# Ionisation energy, band gap and electron affinity of films that contain lutetium

Below are ionisation energy, band gap and electron affinity of 10 films that contain lutetium. All values were calculated with HSE06@PBE using GPAW. The calculations used structures previously relaxed with PBEsol.

| crystal | crystal structure | film | ionisation energy (eV) | band gap (eV) | electron affinity (eV) |
|---|---|---|---|---|---|
| CsLuS2(11-20) | P6_3/mmc | 5.9 Å | 4.496 | 2.94 | 1.6 |
| LaLuO3(11-20) | P3m1 | 7.5 Å | 5.499 | 4.37 | 1.1 |
| LaLuY2O6(11-20) | P3m1 | 3.7 Å | 5.786 | 4.34 | 1.4 |
| LuYO3(11-20) | P3m1 | 7.2 Å | 5.788 | 4.34 | 1.5 |
| Lu2S3(0001) | R-3c | 12.0 Å | 7.862 | 3.30 | 4.6 |
| Lu2O3(0001) | P-3m1 | 5.7 Å | 7.927 | 5.31 | 2.6 |
| Lu2Si2O7(110) | C2/m | 10.6 Å | 8.037 | 5.93 | 2.1 |
| LuNbO4(110) | I4_1/amd | 10.1 Å | 8.727 | 5.78 | 2.9 |
| KLuF4(11-20) | R-3m | 3.9 Å | 9.887 | 8.78 | 1.1 |
| LuF3(10-10) | P-3m1 | 9.9 Å | 11.218 | 9.52 | 1.7 |

Crystals with a larger band gap mostly have a higher ionisation energy as well. LaLuO3(11-20) and Lu2S3(0001) go against this: LaLuO3(11-20) has the larger band gap (4.37 eV against 3.30 eV), yet its ionisation energy is lower, 5.499 eV against 7.862 eV.